# Lattice parameter c, lattice parameter b and mean nearest-neighbour distance across crystals of space group Amm2 that contain arsenic

For 7 crystals of space group Amm2 that contain arsenic, we calculated the lattice parameter c, lattice parameter b and mean nearest-neighbour distance. The calculations used SevenNet-l3i5+D3(BJ) and were carried out in SevenNet.

```
crystal     c (Å)  b (Å)  mean nearest-neighbour distance (Å)
Al2Ga2AsP3  10.97   7.77                                2.366
Ga4SbAs2P   11.44   8.09                                2.425
Al4SbAs2P   11.51   8.15                                2.441
Al3InAs4    11.57   8.19                                2.480
In4SbAs2P   12.35   8.74                                2.624
Ca8BiAs3O2  15.71   6.44                                2.591
Ca8Bi3AsO2  16.35   6.57                                2.640
```

The lattice parameter c is largest for Ca8Bi3AsO2 (16.35 Å) and smallest for Al2Ga2AsP3 (10.97 Å). In most cases, the crystals with the larger lattice parameter c also show the larger mean nearest-neighbour distance. Ca8BiAs3O2 and In4SbAs2P go against this tendency. Ca8BiAs3O2 has the larger lattice parameter c, 15.71 Å against 12.35 Å. Yet its mean nearest-neighbour distance is smaller, 2.591 Å against 2.624 Å. The series Al4SbAs2P 11.51 Å, Ga4SbAs2P 11.44 Å, In4SbAs2P 12.35 Å swaps one element for the next one down its group. The lattice parameter c goes up at some steps and down at others. Crystals that contain phosphorus number 4 here. They have a mean lattice parameter c of 11.57 Å, while the others have one of 14.54 Å.